Notes on crystals of the Cu3Au type: formation energy, lattice parameter a and density

We consider 13 crystals of the Cu3Au type. Their formation energy, lattice parameter a and density were computed in SIESTA 5.4.2 at the LDA level and are listed below. The mean atomic mass depends only on the formula. It is therefore not an outcome of the calculations.

| crystal | mean atomic mass (u) | formation energy (eV/atom) | a (Å) | density (g/cm³) |
|---|---|---|---|---|
| AgAu3 | 174.7 | -0.05 | 4.05 | 17.5 |
| NbW3 | 161.1 | 0.52 | 4.01 | 16.5 |
| Pd3Ir | 127.9 | 0.13 | 3.82 | 15.2 |
| AuRh3 | 126.4 | 0.22 | 3.83 | 14.9 |
| Ru3Ge | 94.0 | 0.25 | 3.78 | 11.6 |
| TaZn3 | 94.3 | -0.11 | 3.80 | 11.4 |
| NbZn3 | 72.3 | -0.19 | 3.82 | 8.6 |
| VZn3 | 61.8 | -0.09 | 3.70 | 8.1 |
| Zn3Sb | 79.5 | 0.29 | 4.08 | 7.8 |
| TiZn3 | 61.0 | -0.22 | 3.78 | 7.5 |
| CaSn3 | 99.1 | -0.49 | 4.65 | 6.5 |
| Mg3Bi | 70.5 | -0.16 | 4.52 | 5.1 |
| ZrAl3 | 43.0 | -0.50 | 4.04 | 4.3 |

Of all entries, CaSn3 has the largest lattice parameter a (4.65 Å). At the other end stands VZn3, with 3.70 Å. The table gives no sign of a clear link between the lattice parameter a and the mean atomic mass. The crystals AgAu3 and ZrAl3 have almost equal lattice parameter a (4.05 Å and 4.04 Å). Yet their mean atomic mass is clearly different (174.7 u and 43.0 u).